The table below covers 11 films with (001) faces. The density of states near the Fermi level and mean nearest-neighbour distance in it were calculated with r2SCAN, using VASP 6.6.1.

```
crystal        crystal structure    film  DOS within 0.2 eV of the Fermi level (states/eV per atom)  mean nearest-neighbour distance (Å)
Zr(001)                      fcc   6.8 Å                                                      1.882                               3.1009
Rh(001)                      fcc   5.7 Å                                                      1.479                               2.6389
Ti2N(001)                 rutile   4.5 Å                                                      0.962                               1.9589
TiCu2(001)                  Cmcm   8.7 Å                                                      0.619                               2.5477
TaNb2Al9(001)               Immm   5.7 Å                                                      0.576                               2.6976
YbSi(001)                   Cmcm   7.7 Å                                                      0.542                               2.7189
In(001)                   I4/mmm  13.6 Å                                                      0.407                               3.2959
MnAl12(001)                 Im-3  11.1 Å                                                      0.359                               2.6042
Cu5Pt(001)                  P2/m  18.7 Å                                                      0.335                               2.5239
Ti2NbN3(001)              I4/mmm   6.4 Å                                                      0.328                               2.0897
YAs(001)               rock salt  11.5 Å                                                      0.048                               2.8716
```

The density of states near the Fermi level spans from 0.048 states/eV per atom for YAs(001) up to 1.882 states/eV per atom for Zr(001). So here the density of states near the Fermi level doesn't follow the mean nearest-neighbour distance in any obvious way. For Rh(001) and MnAl12(001) the mean nearest-neighbour distance hardly differs (2.6389 Å and 2.6042 Å), while the density of states near the Fermi level clearly does (1.479 states/eV per atom and 0.359 states/eV per atom).